Worked example with crystals that contain molybdenum: Debye temperature and Poisson's ratio

Below you will find 9 crystals that contain molybdenum. Their Debye temperature and Poisson's ratio were calculated with PET-OMat-S, and UPET was the program used.

```
crystal     structure  elastic Debye temperature (K)  Poisson's ratio
LaVMo2           P2/m                            239           0.3466
Ta5Mo3            R32                            302           0.3362
La2MoO6         P-31m                            364           0.3666
VCo2Ni2Mo          C2                            443           0.3348
Co3Mo      Cu3Au type                            513           0.2851
TaVMo2P4         Pmm2                            537           0.2337
Mo3AsP2         P-62c                            547           0.2336
TaCrMo4N6        P3m1                            682           0.2478
CrMo3CN3           Pm                            720           0.2752
```

The highest Poisson's ratio belongs to La2MoO6, at 0.3666. At the other end sits Mo3AsP2, whose Poisson's ratio of 0.2336 is the lowest in the table. As a general pattern, the Debye temperature tends to be lower where the Poisson's ratio is higher. Some crystals may not follow it. Exceptions do occur, such as CrMo3CN3 compared with TaVMo2P4. With 0.2752 against 0.2337, CrMo3CN3 has the higher Poisson's ratio, but its Debye temperature (720 K) is higher than that of TaVMo2P4 (537 K). One caution: a calculation like this cannot show that all of these crystals can be made, and some of them exist only on paper.